Calculated values only: ionisation energy, electron affinity and band gap of 10 films that contain silicon, obtained with the unnamed plane-wave code at the r2SCAN+rVV10 level.

| crystal | crystal structure | film | ionisation energy (eV) | electron affinity (eV) | band gap (eV) |
|---|---|---|---|---|---|
| SiC2(11-20) | P3m1 | 5.9 Å | 5.22 | 4.667 | 0.6 |
| SiGeN2O(010) | Cm | 6.0 Å | 6.88 | 4.446 | 2.4 |
| Si3PbC4(11-20) | P3m1 | 6.5 Å | 4.55 | 4.025 | 0.5 |
| Si5C(100) | I-4m2 | 7.1 Å, H-capped | 4.20 | 3.863 | 0.3 |
| Si3Ge(11-20) | R3m | 15.5 Å, H-capped | 4.66 | 3.655 | 1.0 |
| Si2N2O(010) | Cmc2_1 | 11.0 Å | 6.80 | 3.132 | 3.7 |
| Si2Sn(11-20) | P3m1 | 4.1 Å, H-capped | 5.15 | 2.910 | 2.2 |
| MgSiO3(110) | Cmcm | 7.7 Å | 6.33 | 2.909 | 3.4 |
| Si5Ge(11-20) | P3m1 | 3.9 Å, H-capped | 5.20 | 2.832 | 2.4 |
| Sr3SiO(100) | Pnma | 7.1 Å | 2.06 | 1.810 | 0.3 |

The band gap mostly follows the ionisation energy: the higher the one, the larger the other, with some exceptions. Not every pair fits. SiC2(11-20) has 5.22 eV for the ionisation energy and Si2Sn(11-20) has 5.15 eV, but the band gap of SiC2(11-20) (0.6 eV) is smaller than that of Si2Sn(11-20) (2.2 eV).

Averaged over the 3 crystals that contain carbon, the band gap is 0.5 eV, against 2.2 eV for the rest. Compare SiC2(11-20) and Si5Ge(11-20). Their ionisation energies almost match (5.22 eV, 5.20 eV), while their band gaps differ clearly (0.6 eV, 2.4 eV).